## The shear modulus and formation energy of crystals that contain iron

Below, the shear modulus and formation energy of 7 crystals that contain iron are shown. These values were obtained from MACE-MPA-0 calculations in MACE 0.3.16.

\begin{tabular}{lrrr}
\hline
crystal & structure & shear modulus (GPa) & formation energy (eV/atom) \\
\hline
Fe4Si3Sn & R3 & 83.7 & -0.2188 \\
MnFe3Co2 & Cmmm & 85.6 & 0.0268 \\
Mn2ZnFeC & P4/mmm & 88.4 & -0.0352 \\
Zn2FeRu3Si2 & I4mm & 79.1 & -0.3057 \\
Li3FeN2 & Ibam & 56.9 & -0.4214 \\
Fe2Pd & I4/mmm & 50.5 & 0.0111 \\
Fe4P & Pm-3m & 59.4 & 0.3955 \\
\hline
\end{tabular}

Of all entries, the formation energy of Fe4P is highest (0.3955 eV/atom). That of Li3FeN2 is lowest (−0.4214 eV/atom). A clear link between shear modulus and formation energy is not seen here.